Listed below are 18 crystals that contain yttrium with their transverse speed of sound, elastic constant C33, Young's modulus and elastic constant C12, as computed with PET-OMat-S in UPET.

| crystal | transverse speed of sound (km/s) | C33 (GPa) | Young's modulus (GPa) | C12 (GPa) |
|---|---|---|---|---|
| YGa2Pt2 (I4/mmm) | 1.854 | 192 | 104 | 102.83 |
| LaYAl4Rh6 (P6/mmm) | 3.049 | 239 | 180 | 68.30 |
| Y2Sc4GaN7 (R3m) | 4.338 | 370 | 245 | 118.82 |
| YCoIrSi2 (I-4m2) | 3.368 | 266 | 237 | 108.34 |
| LiYGe (P6_3mc) | 3.380 | 110 | 124 | 26.24 |
| Y2MgS4 (P-6m2) | 1.772 | 117 | 25 | 48.62 |
| YCo6Ge6 (P6/mmm) | 3.217 | 403 | 217 | 90.71 |
| YZn4Al8 (I4/mmm) | 1.866 | 102 | 41 | 63.70 |
| YSc2InN4 (I-4m2) | 4.445 | 298 | 275 | 96.58 |
| LaY (R-3m) | 1.952 | 62 | 51 | 17.81 |
| YSc3AlN5 (R3m) | 5.206 | 414 | 308 | 119.39 |
| YGaN2 (P-4m2) | 2.579 | 156 | 95 | 52.67 |
| GdYBi2 (R-3m) | 1.732 | 72 | 66 | 30.05 |
| YNbPd (I4mm) | 2.206 | 132 | 99 | 46.56 |
| SrYMg4 (P6_3mc) | 2.491 | 55 | 43 | 23.22 |
| CeY (R-3m) | 1.910 | 72 | 55 | 10.91 |
| YAuSe2 (P3m1) | 1.235 | 21 | 27 | 42.57 |
| YB2 (P6/mmm) | 5.395 | 315 | 333 | 36.01 |

- Crystals with a higher elastic constant C12 generally have a higher elastic constant C33 as well.
- YZn4Al8 and YB2 are one exception. YZn4Al8 has the higher elastic constant C12 of the two, 63.70 GPa compared with 36.01 GPa, while its elastic constant C33, 102 GPa, is lower than that of YB2, 315 GPa.
- The mean elastic constant C12 is 111.60 GPa for the 3 crystals that contain scandium and 51.24 GPa for the rest.
- YSc3AlN5 has the highest elastic constant C12 in the table, 119.39 GPa. The lowest value, 10.91 GPa, belongs to CeY.